For 18 crystals of space group P4mm that contain tin, the volume per atom and density were calculated with PBEsol using VASP 6.6.1, and the results are given in the table.

| crystal | volume per atom (Å³) | density (g/cm³) |
|---|---|---|
| CaSnS3 | 25.76 | 3.29 |
| NaSnO3 | 14.83 | 4.25 |
| CaTi2SnO6 | 12.31 | 4.73 |
| SrCaRuSnO6 | 12.60 | 5.84 |
| ZrTiSn2O6 | 13.37 | 5.87 |
| ZnSn2Pb3S6 | 23.83 | 6.48 |
| Ti2SnPbO6 | 12.96 | 6.63 |
| CdSnTeSe | 26.92 | 6.75 |
| Sr2SnPbO6 | 14.45 | 6.86 |
| ZnSn2Pb3Se6 | 26.38 | 7.33 |
| ZnSn2Pb3Te6 | 31.10 | 7.52 |
| CaSn3Pb2O9 | 13.59 | 7.77 |
| In4Ag3Sn | 21.39 | 8.75 |
| In4Ni3Sn | 17.72 | 8.83 |
| Mn3Cu3Sn2 | 13.87 | 8.87 |
| SnPbO3 | 13.75 | 9.03 |
| Mn3Ni3Sn2 | 13.24 | 9.07 |
| InAg9AuSn | 17.52 | 11.07 |

The volume per atom is largest for ZnSn2Pb3Te6 (31.10 Å³) and smallest for CaTi2SnO6 (12.31 Å³). A clear correlation between volume per atom and density is not found in the present data. The density of a crystal follows from its mean atomic mass and its volume per atom, as the quotient of the two. Masses in u divided by volumes in Å³ are converted to g/cm³ by a factor of 1.6605. When the table is divided into the 3 crystals that contain zinc and the others, mean volumes per atom of 27.10 Å³ and 16.29 Å³ are found, respectively. Nearly matching volumes per atom (13.37 Å³ and 13.24 Å³) are found for ZrTiSn2O6 and Mn3Ni3Sn2, yet their densities of 5.87 g/cm³ and 9.07 g/cm³ are clearly distinct.

Whether all of these crystals can be made is not shown by calculations of this kind, and several exist only on paper.